The following table gives the substitution energy and maximum gap near the Fermi level of 11 point defects in crystals that contain chlorine, as calculated with PBE in CP2K.

```
crystal,crystal structure,defect,substitution energy (eV),max. gap near the Fermi level (eV)
Cs2LiCl3,Cmcm,"Se-doped, cell of 24 atoms",3.19,3.28
LiSnCl3,R3c,"Hg-doped, cell of 30 atoms",3.73,1.85
Li3BrCl2,P3m1,"S-doped, cell of 48 atoms",2.87,4.05
Li2BrCl,P4/mmm,"Ca-doped, cell of 32 atoms",1.65,4.94
CuAg3Cl4,P-43m,"Mg-doped, cell of 32 atoms",-1.78,0.20
Li4Br3Cl,Pm-3m,"O-doped, cell of 32 atoms",1.78,5.04
Rb2TiCl6,Fm-3m,"Sb-doped, cell of 36 atoms",4.72,1.07
CsK3Cl4,C2/m,"Rb-doped, cell of 32 atoms",-0.05,4.86
Sr2NCl,R-3m,"Cu-doped, cell of 28 atoms",3.11,1.44
LiAgCl2,C2/m,"Na-doped, cell of 32 atoms",0.00,1.89
MgCl2,P4_2/mnm,"S-doped, −1% biaxial strain in the (001) plane, cell of 24 atoms",2.60,2.98
```

Of the crystals in the table, O-doped Li4Br3Cl had the largest maximum gap near the Fermi level, at 5.04 eV, and Mg-doped CuAg3Cl4 the smallest, at 0.20 eV. The values in the table gave no indication that the substitution energy depended on the maximum gap near the Fermi level in a systematic way. Averaged over the 3 crystals that contain bromine, the maximum gap near the Fermi level was 4.68 eV, compared with 2.20 eV for the remaining crystals.